**A table of crystals of space group P4/mmm with volume per atom and density**

We ran PET-OMat-S in UPET 0.3.1 on 13 crystals of space group P4/mmm. What came out is the volume per atom and density you see in the table. The mean atomic mass is here for reference. It's fixed by the formula, not computed.

```
crystal     mean atomic mass (u)  volume per atom (Å³)  density (g/cm³)
V2GaAgO6                    37.5                 11.11              5.6
NiCuO2                      38.6                  9.47              6.8
K2HfMoO6                    44.9                 13.39              5.6
HfSnO4                      60.2                 11.14              9.0
Rb2ScTlCl6                  63.3                 34.58              3.0
Ti2MnRh                     63.4                 14.00              7.5
PdMoSi2                     64.6                 14.17              7.6
NbWCN                       75.7                 10.82             11.6
CdHgO2                      86.2                 14.37             10.0
CeHfN2                      86.7                 13.79             10.4
Fe2NiIr                     90.7                 12.55             12.0
Ni3Pt                       92.8                 12.12             12.7
FeCuPt2                    127.4                 14.01             15.1
```

The density runs from 3.0 g/cm³ for Rb2ScTlCl6 up to 15.1 g/cm³ for FeCuPt2. Now compare the mean atomic mass with the density. A higher mean atomic mass mostly comes with a higher density. But look at Rb2ScTlCl6 and NiCuO2. Rb2ScTlCl6 has the higher mean atomic mass, 63.3 u against 38.6 u. Yet its density is lower: 3.0 g/cm³ against 6.8 g/cm³. Look at the volume per atom. For Rb2ScTlCl6 it is 34.58 Å³. For NiCuO2 it is 9.47 Å³. Density is mean atomic mass over volume per atom. So Rb2ScTlCl6 ends up less dense, even with the heavier atoms. A caveat. Not all of these crystals may be makeable. This kind of calculation does not say. Some are known only on paper.